For 6 hafnium-doped crystals, the table lists distance to the site's neighbours, substitution energy and change in volume per atom as calculated at the r2SCAN+D3(BJ) level in VASP 6.6.1.

```
crystal    crystal structure                      defect  mean distance to neighbours (Å)  substitution energy (eV)  change in volume (%)
ScAgP2S6               P-31c  Hf-doped, cell of 40 atoms                            2.576                      1.86                -0.222
ZrCl3               P6_3/mcm  Hf-doped, cell of 24 atoms                            2.501                      0.23                -0.460
ZrMoS4                   R3m  Hf-doped, cell of 24 atoms                            2.506                     -0.10                -0.226
ZrTiTeSe3                 Pm  Hf-doped, cell of 24 atoms                            2.692                     -0.77                 1.902
TiS3                  P2_1/m  Hf-doped, cell of 32 atoms                            2.590                     -0.91                 1.425
BiSBr                   Pnma  Hf-doped, cell of 24 atoms                            2.652                     -1.84                -1.402
```

- At the top end of distance to the site's neighbours is Hf-doped ZrTiTeSe3 with 2.692 Å. At the bottom end is Hf-doped ZrCl3 with 2.501 Å.
- Crystals with a higher substitution energy mostly have a smaller distance to the site's neighbours.
- Hf-doped ScAgP2S6 and Hf-doped ZrCl3 go against this: Hf-doped ScAgP2S6 has the higher substitution energy of the two (1.86 eV against 0.23 eV), yet its distance to the site's neighbours is larger (2.576 Å against 2.501 Å).

The defects are neutral, and their energies are for atoms exchanged with the pure elements.